Calculated elastic constant C12, Fermi velocity and shear modulus of crystals of two elements

Listed here are 12 crystals of two elements with their elastic constant C12, Fermi velocity and shear modulus. The values were calculated with AM05, using Quantum ESPRESSO.

\begin{tabular}{lrrr}
\hline
crystal & C12 (GPa) & mean Fermi velocity (×10⁵ m/s) & shear modulus (GPa) \\
\hline
Ir2Sb (antifluorite) & 168.7 & 10.0 & 69.17 \\
AlRu (CsCl type) & 162.8 & 5.7 & 118.76 \\
AlNi (CsCl type) & 149.2 & 7.1 & 83.10 \\
Ir2P (antifluorite) & 144.8 & 10.0 & 104.58 \\
TaC (rock salt) & 124.7 & 9.7 & 233.72 \\
Al2Pt (antifluorite) & 117.0 & 10.0 & 41.33 \\
LiPt (CsCl type) & 100.1 & 10.6 & 55.83 \\
PtSn2 (fluorite) & 84.1 & 9.1 & 28.07 \\
LiAg (CsCl type) & 45.8 & 10.2 & 13.33 \\
ScS (rock salt) & 29.7 & 7.6 & 58.13 \\
ScSe (rock salt) & 24.1 & 6.7 & 42.91 \\
ScSb (rock salt) & 22.8 & 6.9 & 36.99 \\
\hline
\end{tabular}

As a rule, though not without exceptions, the crystals whose elastic constant C12 is higher also have the higher shear modulus. The tendency does not hold for Ir2Sb and TaC. With an elastic constant C12 of 168.7 GPa, Ir2Sb exceeds TaC (124.7 GPa), while its shear modulus of 69.17 GPa is lower than the 233.72 GPa of TaC. A further exception is found in Al2Pt and ScS. Although the elastic constant C12 of Al2Pt is higher, at 117.0 GPa compared with 29.7 GPa, its shear modulus (41.33 GPa) is lower than that of ScS (58.13 GPa).